Films that contain cadmium: band gap and electron affinity

Listed below are 9 films that contain cadmium. For each, the band gap and electron affinity were calculated with LDA, using Quantum ESPRESSO.

```
crystal             crystal structure                     film  band gap (eV)  electron affinity (eV)
Mg2CdHg2Te3S2(010)                 Cm                    4.4 Å           2.00                    3.87
Zn2CdSe3(11-20)                  P3m1                    6.1 Å           1.68                    4.13
Cd5Te4S(11-20)                    R3m                    8.9 Å           1.32                    4.19
ZnCdO2(11-20)                     R3m                    6.6 Å           0.86                    5.17
MnCdTe2(11-20)                  P-3m1                    4.1 Å           0.22                    5.00
CdSe(10-10)                  wurtzite                   11.1 Å           1.03                    4.75
Zn4CdSe5(100)                   I-4m2                    4.0 Å           2.03                    3.74
CdHgSeS(11-20)                   P3m1                    8.4 Å           1.15                    4.72
CdO(10-10)                          –  12 Å, Cd at the surface           0.16                    5.73
```

Crystals with a larger electron affinity mostly have a smaller band gap. This is a tendency, and exceptions occur. Against the trend, the band gap of ZnCdO2(11-20) is larger than that of MnCdTe2(11-20), at 0.86 eV against 0.22 eV. This holds although the electron affinity of ZnCdO2(11-20) is larger, at 5.17 eV against 5.00 eV. The largest value of the band gap is 2.03 eV, for Zn4CdSe5(100). The smallest is 0.16 eV, for CdO(10-10).